# Calculated outward shift of the neighbours, density of states near the Fermi level and maximum shift of a host atom: nitrogen vacancies

The table lists outward shift of the neighbours, density of states near the Fermi level and maximum shift of a host atom for 11 nitrogen vacancies, calculated with PBE in the unnamed plane-wave code.

```
crystal	crystal structure	defect	mean outward shift of neighbours (Å)	DOS within 0.4 eV of the Fermi level (states/eV per atom)	max. shift of a host atom (Å)
Hf3InN4	Pm-3m	N vacancy (next to 6 Hf), cell of 31 atoms	0.0	0.28	0.025
Ga2AsN	Cm	N vacancy (site 1 of 4), cell of 31 atoms	0.1	0.13	0.831
W6MoN7	Cm	N vacancy (site 5 of 7), cell of 41 atoms	0.0	0.46	0.111
Hf4CN3	Cmmm	N vacancy (site 2 of 2), cell of 31 atoms	0.1	0.28	0.068
Zr2Hf3N5	R-3m	N vacancy (next to 6 Zr), cell of 29 atoms	0.1	0.32	0.063
MoN	P6_3/mmc	N vacancy, cell of 31 atoms	0.0	0.44	0.061
HfWCN	P3m1	N vacancy, cell of 35 atoms	0.0	0.41	0.030
Hf2TiNb3N6	P3m1	N vacancy (site 3 of 6), cell of 47 atoms	0.0	0.38	0.065
TiNb3N4	P-6m2	N vacancy (next to 3 Nb and 3 Ti), cell of 31 atoms	0.0	0.35	0.071
Zr4HfC2N3	Cm	N vacancy (site 3 of 3), cell of 29 atoms	0.1	0.26	0.081
Ta2CN	P3m1	N vacancy, cell of 35 atoms	-0.1	0.48	0.297
```

The highest density of states near the Fermi level belongs to the N vacancy in Ta2CN, at 0.48 states/eV per atom. The lowest belongs to the N vacancy in Ga2AsN, at 0.13 states/eV per atom. As a tendency, density of states near the Fermi level is lower in crystals whose outward shift of the neighbours is larger. Compare the N vacancy in Zr2Hf3N5 and the N vacancy in Hf3InN4: outward shift of the neighbours 0.1 Å against 0.0 Å, density of states near the Fermi level 0.32 states/eV per atom against 0.28 states/eV per atom. Here the larger outward shift of the neighbours comes with a density of states near the Fermi level that is higher.